Volume per atom and formation energy: calculated values for crystals that contain germanium

This table gives calculated values of the volume per atom and formation energy for 13 crystals that contain germanium, obtained with LDA in CP2K 2026.2. The mean atomic mass is obtained from the formula alone and is not an outcome of the calculations.

| crystal | structure | volume per atom (Å³) | formation energy (eV/atom) | mean atomic mass (u) |
|---|---|---|---|---|
| YInGe2Te5 | P3m1 | 28.636 | -0.488 | 109.67 |
| GeTe | Pnma | 25.503 | -0.058 | 100.11 |
| Si4Ge7Sn5 | P3m1 | 24.417 | 0.112 | 75.89 |
| Ge4Sn2TeSe5 | P1 | 23.789 | -0.233 | 87.53 |
| SiGe2Sn | Cm | 23.679 | 0.068 | 73.01 |
| Si7GeSn2 | Imm2 | 22.114 | 0.096 | 50.66 |
| Si4GeSn | P3m1 | 21.926 | 0.092 | 50.61 |
| TiNiSi2Ge2 | C2 | 13.811 | -0.111 | 51.33 |
| MoSiGe | I4mm | 13.799 | -0.324 | 65.55 |
| Zr2Si2GeSnN8 | Pm | 13.221 | -1.054 | 38.72 |
| NiGe | NiAs type | 13.174 | -0.276 | 65.66 |
| Si3GeC2 | P6_3mc | 12.616 | 0.224 | 30.15 |
| SiGeSnN4 | I2_12_12_1 | 11.432 | -0.598 | 39.35 |

In most of the table, where the mean atomic mass is higher, the volume per atom is larger as well. The tendency does not hold for NiGe and Si4GeSn. The mean atomic mass of NiGe, 65.66 u, is higher than that of Si4GeSn, 50.61 u, but its volume per atom, 13.174 Å³, is smaller than the 21.926 Å³ of Si4GeSn.

Averaged over the 3 crystals that contain tellurium, the volume per atom is 25.976 Å³, compared with 17.019 Å³ for the rest. The volume per atom ranges from 11.432 Å³ for SiGeSnN4 to 28.636 Å³ for YInGe2Te5.